Density, formation energy and maximum zone-centre phonon frequency without LO shift across crystals of three elements

What follows is a table of 8 crystals of three elements, each given with its density, formation energy and maximum zone-centre phonon frequency without LO shift. None of these figures was measured: they come from calculations with PBEsol, carried out in the unnamed code.

\begin{tabular}{lrrr}
\hline
crystal & density (g/cm³) & formation energy (eV/atom) & max. phonon at Γ, no LO shift (cm⁻¹) \\
\hline
InSbTe4 (Cmmm) & 5.944 & 0.1542 & 150 \\
CaCu2Sn2 (I4/mmm) & 6.444 & -0.3029 & 194 \\
GaIn4Sb5 (R3m) & 5.653 & -0.0714 & 203 \\
CaCuBi (P6\_3mc) & 7.542 & -0.5015 & 224 \\
ThRu2Ge2 (I4/mmm) & 10.783 & -0.7072 & 290 \\
V2GeC (C2/m) & 6.566 & -0.5006 & 739 \\
AlMoO4 (Cmmm) & 5.260 & -2.4317 & 845 \\
WMoO6 (P4/nmm) & 5.596 & -2.0753 & 1044 \\
\hline
\end{tabular}

Among these crystals, WMoO6 has the highest maximum zone-centre phonon frequency without LO shift, at 1044 cm⁻¹, and InSbTe4 the lowest, at 150 cm⁻¹. Broadly speaking, maximum zone-centre phonon frequency without LO shift and formation energy move in opposite directions in this table. The tendency does not hold everywhere. For GaIn4Sb5, the maximum zone-centre phonon frequency without LO shift is 203 cm⁻¹, above the 194 cm⁻¹ of CaCu2Sn2, but the formation energy of GaIn4Sb5, -0.0714 eV/atom, is higher than that of CaCu2Sn2, -0.3029 eV/atom.